## Minimum direct gaps across crystals of space group Fm-3m

We ran AM05 in Quantum ESPRESSO 7.5 on 9 crystals of space group Fm-3m. What came out is the minimum direct gaps you see in the table. The geometries here were relaxed with r2SCAN first. These calculations used them as they were. The mean atomic mass isn't a calculated result. It follows straight from the formula.

| crystal | minimum direct gap (eV) | mean atomic mass (u) |
|---|---|---|
| Na3GaF6 | 5.666 | 25 |
| Na3InF6 | 4.975 | 30 |
| Na3TlF6 | 3.531 | 39 |
| La2ScAlO6 | 3.122 | 45 |
| Ca2ZrHfO6 | 3.449 | 45 |
| La2ScGaO6 | 3.097 | 49 |
| La2ScInO6 | 2.892 | 53 |
| BaSrHf2O6 | 3.698 | 68 |
| Cs3Bi | 0.654 | 152 |

The mean atomic mass and the minimum direct gap mostly pull in opposite directions. The crystals with the higher mean atomic mass tend to have the smaller minimum direct gap. The trend isn't perfect. Compare BaSrHf2O6 with La2ScAlO6. Mean atomic mass: 68 u and 45 u. Minimum direct gap: 3.698 eV and 3.122 eV. So BaSrHf2O6 has the higher mean atomic mass, but its minimum direct gap is larger.